### Calculated change in volume per atom, distance to the site's neighbours and maximum gap near the Fermi level of point defects in crystals that contain tin

The 8 point defects in crystals that contain tin in the table below were calculated with PBE+D3(BJ) in GPAW, and for each we give the change in volume per atom, distance to the site's neighbours and maximum gap near the Fermi level.

```
crystal,crystal structure,defect,change in volume (%),mean distance to neighbours (Å),max. gap near the Fermi level (eV)
SnSe2,CdI2 type,"Cl-doped, cell of 27 atoms",-1.22,2.8135,0.238
SnSeS,Cm,"Ga-doped, cell of 24 atoms",-4.20,2.5430,0.519
Sn3SeS5,P3m1,"Te-doped, cell of 36 atoms",1.90,2.8588,0.754
HfSnSe4,P-3m1,"S-doped, cell of 24 atoms",-0.57,2.5549,0.305
HfSnS4,P-3m1,25% Al,-2.83,2.4538,0.677
SnS2,CdI2 type,"Se-doped, cell of 27 atoms",0.83,2.6897,1.303
Sn4Se5S3,Cm,"Br-doped, cell of 24 atoms",2.47,2.8937,0.432
HfSnSe3S,P3m1,8.33% Br,-0.09,2.7992,0.373
```

The distance to the site's neighbours and the change in volume per atom largely go together in this set: a larger distance to the site's neighbours usually comes with a larger change in volume per atom. The trend does not hold for Cl-doped SnSe2 and Se-doped SnS2. Although the distance to the site's neighbours of Cl-doped SnSe2 is larger (2.8135 Å versus 2.6897 Å), its change in volume per atom (-1.22 %) is smaller than that of Se-doped SnS2 (0.83 %). Ga-doped SnSeS and S-doped HfSnSe4 have almost the same distance to the site's neighbours (2.5430 Å and 2.5549 Å) but a clearly different change in volume per atom: -4.20 % against -0.57 %. Looking at the change in volume per atom, the largest value belongs to Br-doped Sn4Se5S3 (2.47 %) and the smallest to Ga-doped SnSeS (-4.20 %).